Computed bulk modulus, formation energy, minimum optical phonon frequency and maximum zone-centre phonon frequency without LO shift for a set of crystals that contain nitrogen

Using VASP 6.6.1, we computed the bulk modulus, formation energy, minimum optical phonon frequency and maximum zone-centre phonon frequency without LO shift of 11 crystals that contain nitrogen at the PBEsol level. The results are listed in the table.

| crystal | bulk modulus (GPa) | formation energy (eV/atom) | min. optical phonon at Γ (cm⁻¹) | max. phonon at Γ, no LO shift (cm⁻¹) |
|---|---|---|---|---|
| Ca3TlN (Pm-3m) | 52.92 | −0.719 | 89 | 283 |
| YScIn2N4 (C2/m) | 181.20 | −0.901 | 119 | 577 |
| GaIn3N4 (P-4m2) | 145.47 | −0.135 | 91 | 603 |
| Al4P3N (Amm2) | 97.60 | −0.594 | 91 | 556 |
| MgAl2GeN4 (I-4) | 182.74 | −1.069 | 268 | 709 |
| Sc2InN3 (I4/mmm) | 199.52 | −1.304 | 133 | 571 |
| Y2ScInN4 (Cm) | 175.07 | −1.390 | 108 | 585 |
| Li4BrN (R-3m) | 40.43 | −0.853 | 118 | 629 |
| Ti4BN3 (Pm-3m) | 269.09 | −1.622 | 273 | 672 |
| HfBN2Cl (I-4m2) | 151.89 | −1.255 | 159 | 1648 |
| Sc2InBN4 (P2/m) | 110.04 | −0.917 | −102 | 1534 |

- The formation energy and the bulk modulus are inversely correlated: where the formation energy is higher, the bulk modulus is usually lower.
- Comparing GaIn3N4 and Li4BrN shows a deviation from this behaviour, since GaIn3N4 combines a higher formation energy (−0.135 eV/atom against −0.853 eV/atom) with a bulk modulus that is higher (145.47 GPa against 40.43 GPa).
- Among the crystals considered, GaIn3N4 has the highest formation energy (−0.135 eV/atom), whereas Ti4BN3 has the lowest formation energy (−1.622 eV/atom).

In the table of phonon frequencies, negative entries denote imaginary frequencies, which indicate that the structure is not stable in this form.